### Table of mean nearest-neighbour distance and formation energy for crystals that contain tin

For 11 crystals that contain tin we calculated mean nearest-neighbour distance and formation energy with PBE, using VASP, and collected the results in the table. The mean atomic mass is not a result of the calculations. It follows directly from the formula.

| crystal | mean nearest-neighbour distance (Å) | formation energy (eV/atom) | mean atomic mass (u) |
|---|---|---|---|
| GeSn5N8 (R-3m) | 2.10 | 0.23 | 55.59 |
| SiGe2SnPb8 (I4/mmm) | 3.10 | 0.16 | 162.47 |
| Si3Ge7Sn2 (P3m1) | 2.48 | 0.08 | 69.17 |
| GeSn2 (P-3m1) | 2.70 | 0.04 | 103.35 |
| Mg2InSn (Cmmm) | 3.19 | -0.12 | 70.53 |
| Ni3Sn (Pmmn) | 2.56 | -0.18 | 73.70 |
| MgIr2Sn (Heusler) | 2.76 | -0.32 | 131.86 |
| LuAuSn (P6_3mc) | 2.86 | -0.73 | 163.55 |
| HfSnS4 (P-42_1m) | 2.52 | -0.80 | 70.91 |
| GeSnO4 (P2) | 1.82 | -1.47 | 42.56 |
| ZrSnPb2O6 (R3m) | 2.14 | -1.96 | 72.03 |

Crystals with a higher mean atomic mass mostly have a larger mean nearest-neighbour distance as well. The tendency does not hold for GeSn2 and Mg2InSn. The mean atomic mass of GeSn2 is higher, at 103.35 u against 70.53 u, but its mean nearest-neighbour distance is smaller: 2.70 Å against 3.19 Å. A close match in mean atomic mass does not mean a close mean nearest-neighbour distance: Mg2InSn (70.53 u, 3.19 Å) and HfSnS4 (70.91 u, 2.52 Å) show this. No crystal here exceeds the mean nearest-neighbour distance of Mg2InSn, which is 3.19 Å, and none falls below that of GeSnO4, which is 1.82 Å.